## Calculated mean nearest-neighbour distance and surface energy of films with (11-20) faces

This table holds 11 films with (11-20) faces. The mean nearest-neighbour distance and surface energy shown for each were calculated with SevenNet-0 in SevenNet.

| crystal | crystal structure | film | mean nearest-neighbour distance (Å) | surface energy (J/m²) |
|---|---|---|---|---|
| LiNbO3(11-20) | R3c | 5.2 Å | 1.882 | 0.8 |
| Ta2SeC(11-20) | P-6m2 | 7.9 Å | 2.281 | 1.3 |
| YAl2Si2(11-20) | P-3m1 | 4.2 Å | 2.605 | 1.0 |
| LaCuO2(11-20) | R-3m | 5.7 Å | 1.924 | 0.7 |
| MgCd2S3(11-20) | P3m1 | 6.1 Å | 2.462 | 0.5 |
| AlInCu2O4(11-20) | R-3m | 7.7 Å | 1.890 | 0.6 |
| LaOF(11-20) | R-3m | 8.0 Å | 2.360 | 0.8 |
| ZnInNiSb(11-20) | P3m1 | 6.4 Å | 2.535 | 0.6 |
| Mg3ZnO4(11-20) | R-3m | 4.5 Å | 2.043 | 2.1 |
| NiPt(11-20) | R-3m | 5.4 Å | 2.490 | 2.1 |
| NaBiSeS(11-20) | R3m | 4.1 Å | 2.637 | 0.2 |

No crystal in the table has a mean nearest-neighbour distance above that of NaBiSeS(11-20) (2.637 Å) or below that of LiNbO3(11-20) (1.882 Å). I find no clear connection between mean nearest-neighbour distance and surface energy among these crystals. MgCd2S3(11-20) and NiPt(11-20) have nearly the same mean nearest-neighbour distance (2.462 Å and 2.490 Å) but clearly different surface energies (0.5 J/m² and 2.1 J/m²).